## Computed work function, surface energy, density of states near the Fermi level and mean nearest-neighbour distance for a set of films that contain tungsten

Using VASP at the PBEsol level, we calculated the work function, surface energy, density of states near the Fermi level and mean nearest-neighbour distance of 11 films that contain tungsten. The results are tabulated below.

```
crystal        crystal structure    film  work function (eV)  surface energy (J/m²)  DOS within 0.2 eV of the Fermi level (states/eV per atom)  mean nearest-neighbour distance (Å)
W4Mo(100)                   C2/m  12.9 Å                 4.4                  3.820                                                      0.725                                 2.62
CuPt2W(110)               P4/mmm   3.9 Å                 5.1                  2.575                                                      0.847                                 2.60
TiW2(0001)             CdI2 type  11.0 Å                 4.1                  4.029                                                      1.141                                 2.60
TaWMo(100)                  Fmm2   6.4 Å                 4.1                  3.868                                                      1.340                                 2.59
TiWSi4(110)                 F222   8.1 Å                 4.4                  2.633                                                      0.496                                 2.48
VW2CN2(010)                 Amm2   7.1 Å                 4.6                  3.065                                                      0.531                                 2.07
WMo3N2(100)                 Imm2   6.3 Å                 4.1                  2.363                                                      0.659                                 2.06
Ti2TaWN2(110)               P4mm   8.6 Å                 3.8                  1.604                                                      0.529                                 2.06
VWN2(100)                   Imm2   8.4 Å                 4.5                  2.923                                                      0.422                                 2.04
TiWN(11-20)                 P3m1   6.0 Å                 3.7                  3.004                                                      0.691                                 2.01
IrWO5(010)                  Amm2   7.8 Å                 5.8                  0.763                                                      0.350                                 1.87
```

Of the crystals listed, TaWMo(100) has the highest density of states near the Fermi level (1.340 states/eV per atom) and IrWO5(010) the lowest (0.350 states/eV per atom). As a rule, though not in every case, the mean nearest-neighbour distance is larger where the density of states near the Fermi level is higher.

TiWN(11-20) and TiWSi4(110) go against this tendency. TiWN(11-20) has the higher density of states near the Fermi level (0.691 states/eV per atom against 0.496 states/eV per atom), yet its mean nearest-neighbour distance is smaller (2.01 Å against 2.48 Å). For the 3 entries that contain molybdenum, the mean density of states near the Fermi level comes to 0.908 states/eV per atom. For all other entries it is 0.626 states/eV per atom.